This table gives calculated values of the maximum atomic spin moment, formation energy and volume per atom for 10 crystals that contain fluorine. The calculations were carried out with PBE+U in VASP. The mean atomic mass needs no calculation, since it is determined by the formula of each crystal.

| crystal | max. spin moment of an atom (μB) | formation energy (eV/atom) | volume per atom (Å³) | mean atomic mass (u) |
|---|---|---|---|---|
| GdTi2F11 (Ibam) | 6.8 | -3.854 | 13.7 | 33 |
| Cs2KV2F9 (P6_3/mmc) | 1.9 | -3.193 | 18.9 | 41 |
| K2ZrNi3F12 (R-3m) | 1.8 | -2.981 | 16.6 | 32 |
| NaLiFe2F7 (Imma) | 4.4 | -2.802 | 13.0 | 25 |
| RbNa3Mn2F12 (P-4m2) | 3.0 | -2.795 | 14.7 | 27 |
| Rb3ZnCo2F9 (Cm) | 2.8 | -2.704 | 15.3 | 41 |
| Rb3ZnNi2F9 (P4/mmm) | 1.9 | -2.690 | 14.3 | 41 |
| VCr2O3F3 (Pmn2_1) | 3.0 | -2.666 | 11.3 | 29 |
| V5NiO9F3 (Cm) | 1.9 | -2.493 | 11.0 | 29 |
| NiCu2O2F (P-3m1) | 1.7 | -0.987 | 10.3 | 39 |

The volume per atom ranges from 10.3 Å³ for NiCu2O2F to 18.9 Å³ for Cs2KV2F9. As a rule, though not without exceptions, the crystals whose formation energy is higher are those whose volume per atom is smaller. Not every pair follows this rule. With -2.704 eV/atom against -3.854 eV/atom, Rb3ZnCo2F9 has a higher formation energy than GdTi2F11, but its volume per atom is larger: 15.3 Å³ compared with 13.7 Å³. Rb3ZnNi2F9 and NaLiFe2F7 also do not follow the tendency. Of the two, Rb3ZnNi2F9 has the higher formation energy, -2.690 eV/atom against -2.802 eV/atom. Its volume per atom, however, is larger, at 14.3 Å³ against 13.0 Å³ for NaLiFe2F7. If the table is divided into the 3 crystals that contain oxygen and the others, the mean volume per atom of the two groups is 10.9 Å³ and 15.2 Å³ respectively. Although Rb3ZnCo2F9 and VCr2O3F3 are almost equal in formation energy, at -2.704 eV/atom and -2.666 eV/atom, their volume per atom differs markedly: 15.3 Å³ against 11.3 Å³.